# A table of net spin moments per atom for crystals that contain gold

The following table gives calculated values for the net spin moments per atom of 10 crystals that contain gold. The calculations were carried out in FLEUR MaX-R8.1 with PBE. Only the mean atomic mass is not a calculated quantity here, as it follows from the formula.

```
crystal    structure  net moment per atom (μB)  mean atomic mass (u)
FeAu7          Im-3m                      0.40                 179.3
CrAu4           I4/m                      0.76                 168.0
PrAuSn      P6_3/mmc                      0.73                 152.2
MnAu2         I4/mmm                      1.35                 149.6
CoCuAuPt        Pmm2                      0.57                 128.6
KEuAl2Au2         Cm                      1.16                 106.5
Mn2InAu       P4/mmm                      0.00                 105.4
CrAuSe2        P-3m1                      0.77                 101.7
Ni3Ag2Au       P-3m1                      0.10                  98.1
Ni7Au         P4/mmm                      0.54                  76.0
```

The net spin moment per atom ranges from 0.00 μB for Mn2InAu to 1.35 μB for MnAu2. In this table, mean atomic mass and net spin moment per atom show no clear relation to each other.